### Table of shear modulus, mean nearest-neighbour distance and elastic constant C33 for crystals of space group P4/mmm that contain iridium

Using SevenNet with SevenNet-l3i5, we calculated the shear modulus, mean nearest-neighbour distance and elastic constant C33 of 7 crystals of space group P4/mmm that contain iridium. The table summarises these values.

| crystal | shear modulus (GPa) | mean nearest-neighbour distance (Å) | C33 (GPa) |
|---|---|---|---|
| Sc2V2CuIr | 29.5 | 2.71 | 139.07 |
| CuIr | 30.6 | 2.67 | 233.88 |
| Cu7Ir | 43.2 | 2.57 | 187.24 |
| Ti2MnIr | 51.6 | 2.64 | 210.85 |
| Al4CoRhIr2 | 66.2 | 2.55 | 252.91 |
| TaCo2Ir | 69.0 | 2.63 | 272.52 |
| FeNiIr2 | 96.8 | 2.55 | 313.36 |

There is a general tendency for the elastic constant C33 to be higher in crystals whose shear modulus is higher. Not every pair follows this. Although Cu7Ir has a higher shear modulus than CuIr (43.2 GPa against 30.6 GPa), its elastic constant C33 is lower (187.24 GPa against 233.88 GPa).

The elastic constant C33 ranges from 139.07 GPa for Sc2V2CuIr up to 313.36 GPa for FeNiIr2. For the 3 crystals that contain copper, the mean elastic constant C33 comes to 186.73 GPa. The remaining crystals average 262.41 GPa.